## Crystals of three elements, density and volume per atom

I calculated the density and volume per atom of 12 crystals of three elements with PBEsol, using Quantum ESPRESSO, and collected the results in the table below. The column with the mean atomic mass comes from the formulas, not from the calculations.

| crystal | structure | mean atomic mass (u) | density (g/cm³) | volume per atom (Å³) |
|---|---|---|---|---|
| Ta2Pb2O7 | Fd-3m | 80.75 | 9.7 | 13.9 |
| HfCu2Si2 | I4/mmm | 72.35 | 8.7 | 13.8 |
| La2In8Ir | P4/mmm | 126.24 | 8.6 | 24.4 |
| CaHfN2 | I4_1/amd | 61.65 | 8.1 | 12.7 |
| Hg2TeS | R3m | 140.21 | 7.8 | 30.0 |
| Ti3TaC4 | R-3m | 46.57 | 7.6 | 10.2 |
| Y3MgTl2 | P-3m1 | 116.63 | 7.5 | 25.9 |
| TaVSi4 | F222 | 57.37 | 7.1 | 13.5 |
| ScZr3N | Cmcm | 66.53 | 5.9 | 18.7 |
| Ti3V2N5 | R-3m | 31.55 | 5.9 | 8.9 |
| Sc3GaN4 | C2/m | 32.58 | 5.0 | 10.8 |
| Mg2CdN2 | P-3m1 | 37.81 | 5.0 | 12.6 |

Crystals with a larger volume per atom mostly have a higher mean atomic mass as well. Against this tendency, the mean atomic mass of Y3MgTl2 (116.63 u) is lower than that of La2In8Ir (126.24 u), although Y3MgTl2 has a larger volume per atom (25.9 Å³ against 24.4 Å³). Averaged over the 5 crystals that contain nitrogen, the volume per atom is 12.7 Å³. For the rest it is 18.8 Å³. In this table Hg2TeS reaches the largest volume per atom, 30.0 Å³, while Ti3V2N5 has the smallest volume per atom, 8.9 Å³.